**Calculated minimum optical phonon frequency and volume per atom of crystals that contain tin**

For 10 crystals that contain tin, the minimum optical phonon frequency and volume per atom were calculated with PBEsol using VASP 6.6.1, and the results are collected in the table below.

| crystal | structure | min. optical phonon at Γ (cm⁻¹) | volume per atom (Å³) |
|---|---|---|---|
| SnPbSbCl | R3m | 58 | 29.676 |
| ZnSnSe2 | P-4m2 | 35 | 28.780 |
| PtSnSe4 | P2/m | 49 | 23.750 |
| AgSn | P-3m1 | 23 | 21.420 |
| Si14GeSn | P-42m | 79 | 20.955 |
| BaSnCO | P3m1 | 66 | 20.250 |
| KSnF3 | cubic perovskite | -166 | 20.085 |
| Cu2AgSn | Pmn2_1 | 64 | 15.347 |
| Sr2SnPbO6 | I4/m | -109 | 13.998 |
| BaTi2SnO6 | Imm2 | 54 | 12.741 |

There is no obvious connection between the minimum optical phonon frequency and the volume per atom of these crystals. The highest minimum optical phonon frequency in the table belongs to Si14GeSn, at 79 cm⁻¹, and the lowest to KSnF3, at -166 cm⁻¹.

A negative value in the table denotes an imaginary frequency, which indicates that the structure is not stable in this form.